The table that follows reports the ionisation energy, electron affinity and minimum direct gap of 9 films that contain rubidium, each calculated with HSE06@PBE in GPAW. The calculations start from structures that had already been relaxed with r2SCAN.

<table>
<tr><th>crystal</th><th>crystal structure</th><th>film</th><th>ionisation energy (eV)</th><th>electron affinity (eV)</th><th>minimum direct gap (eV)</th></tr>
<tr><td>CsRbO2(100)</td><td>Imm2</td><td>4.2 Å</td><td>3.18</td><td>0.82</td><td>2.369</td></tr>
<tr><td>RbNaF2(110)</td><td>P4/mmm</td><td>7.9 Å</td><td>7.17</td><td>0.84</td><td>6.330</td></tr>
<tr><td>Rb2PdC2(11-20)</td><td>P-3m1</td><td>8.0 Å</td><td>3.56</td><td>1.76</td><td>1.934</td></tr>
<tr><td>RbYS2(11-20)</td><td>R-3m</td><td>8.2 Å</td><td>5.19</td><td>1.58</td><td>3.607</td></tr>
<tr><td>Rb2PtC2(11-20)</td><td>P-3m1</td><td>5.5 Å</td><td>1.84</td><td>0.62</td><td>1.838</td></tr>
<tr><td>RbKS3(100)</td><td>Cmc2_1</td><td>11.0 Å</td><td>5.29</td><td>2.81</td><td>2.474</td></tr>
<tr><td>CsRb2I3(001)</td><td>–</td><td>12 Å, Rb at the surface</td><td>6.25</td><td>1.68</td><td>4.633</td></tr>
<tr><td>RbO(100)</td><td>Immm</td><td>4.2 Å</td><td>3.19</td><td>0.83</td><td>2.363</td></tr>
<tr><td>RbF(001)</td><td>rock salt</td><td>14.4 Å</td><td>7.46</td><td>0.64</td><td>6.876</td></tr>
</table>

The minimum direct gap and the ionisation energy largely move together, so a larger minimum direct gap mostly comes with a higher ionisation energy. Compare CsRbO2(100) with Rb2PdC2(11-20). The minimum direct gap is larger for CsRbO2(100) (2.369 eV against 1.934 eV), but the ionisation energy of CsRbO2(100) is lower (3.18 eV against 3.56 eV). The largest minimum direct gap in the table belongs to RbF(001) (6.876 eV), and the smallest belongs to Rb2PtC2(11-20) (1.838 eV).